This report covers 12 crystals of three elements. Their minimum direct gaps were obtained from LAK calculations carried out with VASP. The crystal structures were relaxed beforehand with rVV10, a different method from the one used for these values. We list the mean atomic mass as well, but it is fixed by the formula and not computed in these runs.

\begin{tabular}{lrr}
\hline
crystal & minimum direct gap (eV) & mean atomic mass (u) \\
\hline
GeSnO2 (Cmc2\_1) & 2.64 & 56 \\
SrSnO2 (Cmc2\_1) & 1.42 & 60 \\
Ge2SeS (Pmc2\_1) & 1.66 & 64 \\
Ge2SeS (P2\_1/m) & 1.47 & 64 \\
CdSnO2 (Cmc2\_1) & 1.59 & 66 \\
BaSnO2 (Cmc2\_1) & 1.74 & 72 \\
W3MoSe8 (P-6m2) & 1.25 & 107 \\
Pb2SO (P-4m2) & 1.00 & 116 \\
GeSb2Te4 (R3m) & 0.24 & 118 \\
SnSb2Te4 (R-3m) & 0.29 & 125 \\
Pb2SeO (P-4m2) & 0.45 & 127 \\
GeBi2Te4 (R-3m) & 0.78 & 143 \\
\hline
\end{tabular}

The minimum direct gap spans the range from 0.24 eV for GeSb2Te4 to 2.64 eV for GeSnO2. The mean atomic mass and the minimum direct gap broadly run against each other here. Where the mean atomic mass is higher, the minimum direct gap is mostly smaller. Compare BaSnO2 with SrSnO2. Although BaSnO2 has a higher mean atomic mass (72 u versus 60 u), its minimum direct gap is larger (1.74 eV versus 1.42 eV). The 3 crystals that contain tellurium have a mean minimum direct gap of 0.44 eV, the others one of 1.47 eV.